Maximum zone-centre phonon frequency without LO shift, density and mean nearest-neighbour distance in crystals of two elements

Here we compare 9 crystals of two elements. We calculate their maximum zone-centre phonon frequency without LO shift, density and mean nearest-neighbour distance with rSCAN, using GPAW. We obtain the mean atomic mass from the formula alone, not from the calculations.

\begin{tabular}{lrrrrr}
\hline
crystal & structure & max. phonon at Γ, no LO shift (cm⁻¹) & mean atomic mass (u) & density (g/cm³) & mean nearest-neighbour distance (Å) \\
\hline
LaAs & rock salt & 122.0 & 107 & 6.0 & 3.10 \\
AlAs & rock salt & 173.1 & 51 & 4.7 & 2.63 \\
NbC & rock salt & 517.4 & 52 & 7.8 & 2.23 \\
ScN & zinc blende & 500.6 & 29 & 3.4 & 2.10 \\
AlAs & wurtzite & 367.0 & 51 & 3.7 & 2.46 \\
Si3C5 & P-43m & 916.9 & 18 & 3.3 & 1.74 \\
ZnCu & CsCl type & 204.5 & 64 & 8.6 & 2.53 \\
GaP & zinc blende & 370.1 & 50 & 4.1 & 2.37 \\
SiC & zinc blende & 799.6 & 20 & 3.2 & 1.89 \\
\hline
\end{tabular}

Where the mean nearest-neighbour distance is larger, the maximum zone-centre phonon frequency without LO shift tends to be lower. Compare NbC and ScN. The mean nearest-neighbour distance of NbC is larger, 2.23 Å against 2.10 Å, but its maximum zone-centre phonon frequency without LO shift is higher: 517.4 cm⁻¹ against 500.6 cm⁻¹. Splitting the table, we find a mean maximum zone-centre phonon frequency without LO shift of 744.6 cm⁻¹ among the 3 crystals that contain carbon and 289.6 cm⁻¹ among the remaining ones.